Calculations with PBEsol in Quantum ESPRESSO provided the net spin moment per atom and formation energy of the 12 crystals that contain iron in the table. The column of mean atomic masses follows from the formulas and requires no calculation of the crystals.

<table>
<tr><th>crystal</th><th>mean atomic mass (u)</th><th>net moment per atom (μB)</th><th>formation energy (eV/atom)</th></tr>
<tr><td>Mg2FeNiF8 (Immm)</td><td>26.26</td><td>0.50</td><td>-2.63</td></tr>
<tr><td>Li2AlFeO4 (Pmn2_1)</td><td>20.09</td><td>0.62</td><td>-2.17</td></tr>
<tr><td>Rb2FeO4 (Cmcm)</td><td>41.54</td><td>0.29</td><td>-1.47</td></tr>
<tr><td>NaFeO2 (P4_12_12)</td><td>27.71</td><td>1.25</td><td>-1.38</td></tr>
<tr><td>FeWN2 (P6_3/mmc)</td><td>66.92</td><td>0.00</td><td>-0.40</td></tr>
<tr><td>Fe5Ni4Pt3 (Pm)</td><td>91.60</td><td>1.45</td><td>-0.13</td></tr>
<tr><td>Fe4Ni5Pt (P2/m)</td><td>71.19</td><td>1.44</td><td>-0.06</td></tr>
<tr><td>Fe3Pd2 (I4/mmm)</td><td>76.08</td><td>1.75</td><td>-0.03</td></tr>
<tr><td>In2Fe9GeC3 (P-3m1)</td><td>56.06</td><td>0.60</td><td>0.00</td></tr>
<tr><td>MnFe5Co4 (P4/mmm)</td><td>56.99</td><td>2.12</td><td>0.00</td></tr>
<tr><td>Fe3CoNi3 (Imm2)</td><td>57.51</td><td>1.59</td><td>0.00</td></tr>
<tr><td>FePd (CsCl type)</td><td>81.13</td><td>1.70</td><td>0.09</td></tr>
</table>

A larger net spin moment per atom is mostly accompanied by a higher formation energy in this table. Although the net spin moment per atom of Fe5Ni4Pt3 (1.45 μB) is larger than that of In2Fe9GeC3 (0.60 μB), the formation energy of Fe5Ni4Pt3 (-0.13 eV/atom) is lower than that of In2Fe9GeC3 (0.00 eV/atom).